For 8 crystals of space group Fm-3m, the following table gives the effective electron mass and band gap. These values come from calculations with GLLB-SC, carried out in GPAW 26.7.0. It should be kept in mind that the geometries come from a prior relaxation with r2SCAN. Unlike the other columns, the mean atomic mass is not computed from the calculations. It is fixed by the formula alone.

| crystal | electron mass (mₑ) | mean atomic mass (u) | band gap (eV) |
|---|---|---|---|
| Cs2PtI6 | 0.411 | 135.8 | 1.14 |
| K2PtBr6 | 0.498 | 83.6 | 2.06 |
| Cs2NaYCl6 | 1.388 | 59.0 | 8.72 |
| Ba2TiSnO6 | 0.521 | 53.7 | 5.09 |
| Ba2ZrTiO6 | 0.802 | 51.0 | 4.67 |
| Sr2GaSbO6 | 0.254 | 46.3 | 3.16 |
| Na2TaNbO6 | 0.534 | 41.6 | 4.17 |
| K2GeF6 | 0.934 | 29.4 | 10.91 |

Of all the crystals in the table, Cs2NaYCl6 has the largest effective electron mass, at 1.388 mₑ, whereas Sr2GaSbO6 has the smallest effective electron mass, at 0.254 mₑ. If we order the crystals by effective electron mass, we see that those with a larger effective electron mass mostly also have a larger band gap, though not in every case. Cs2PtI6 and Sr2GaSbO6 run against this tendency. Cs2PtI6 has the larger effective electron mass (0.411 mₑ against 0.254 mₑ), while its band gap of 1.14 eV is smaller than the 3.16 eV of Sr2GaSbO6.